We used VASP 6.6.1 with PBE to calculate the maximum shift of a host atom, defect formation energy and gap between filled and empty levels of 6 boron vacancies in crystals that contain nitrogen, and the table summarizes what came out.

| crystal | crystal structure | defect | max. shift of a host atom (Å) | defect formation energy (eV) | gap between filled and empty levels (eV) |
|---|---|---|---|---|---|
| B5AsP2N2 | Cm | B vacancy (site 2 of 5), cell of 39 atoms | 0.2 | 1.1 | 0.00 |
| B2PN | Cm | B vacancy (site 6 of 6), cell of 23 atoms | 0.3 | 2.0 | 0.00 |
| B2AsN | P-4m2 | B vacancy, cell of 31 atoms | 0.4 | −1.2 | 0.00 |
| Na3BN2 | P2_1/c | B vacancy, cell of 23 atoms | 1.8 | 4.6 | 0.07 |
| AlBN2 | R3m | B vacancy, cell of 27 atoms | 0.5 | 5.7 | 0.34 |
| BN | wurtzite | B vacancy, +2.4% biaxial strain in the (0001) plane, cell of 47 atoms | 0.2 | 7.5 | 0.54 |

The defect formation energy tends to follow the gap between filled and empty levels, being higher for most crystals whose gap between filled and empty levels is larger.

All defects are taken as neutral, with energies referred to atoms exchanged with the pure elements.